# A table of computed electron affinity and ionisation energy for films that contain germanium

Computed values of the electron affinity and ionisation energy are given for 11 films that contain germanium. We used PBEsol within GPAW. All structures had been relaxed with PBE before these calculations.

| crystal | crystal structure | film | electron affinity (eV) | ionisation energy (eV) |
|---|---|---|---|---|
| ZnGeN2(010) | Pna2_1 | 9.7 Å | 4.535 | 6.054 |
| SiGeSn2(11-20) | R3m | 4.3 Å, H-capped | 3.354 | 5.002 |
| TiGeO4(010) | Cmmm | 13.0 Å | 6.598 | 7.809 |
| GeSn2C(11-20) | P3m1 | 3.9 Å | 4.113 | 4.132 |
| Si4GeC(010) | Cm | 3.6 Å | 4.221 | 5.051 |
| GeTe(11-20) | R3m | 4.2 Å | 3.951 | 4.587 |
| Mg4SiGe(11-20) | R-3m | 9.0 Å | 3.454 | 3.865 |
| Ge4F(0001) | – | 13 Å, H-capped, F at the surface | 6.764 | 6.786 |
| GeO2(001) | P4_12_12 | 9.1 Å | 6.068 | 8.133 |
| SnGeSiC(11-20) | R3m | 7.5 Å | 4.305 | 4.473 |
| CaAl2Ge2(10-11) | P-3m1 | 6.5 Å | 4.188 | 4.252 |

- In most cases, the crystals with a larger electron affinity also have a higher ionisation energy.
- GeSn2C(11-20) and SiGeSn2(11-20) form an exception. GeSn2C(11-20) leads in electron affinity, with 4.113 eV against 3.354 eV. Its ionisation energy is lower nonetheless, with 4.132 eV against 5.002 eV.
- Averaged over the 4 crystals that contain silicon, the electron affinity is 3.833 eV. The other crystals give a mean of 5.174 eV.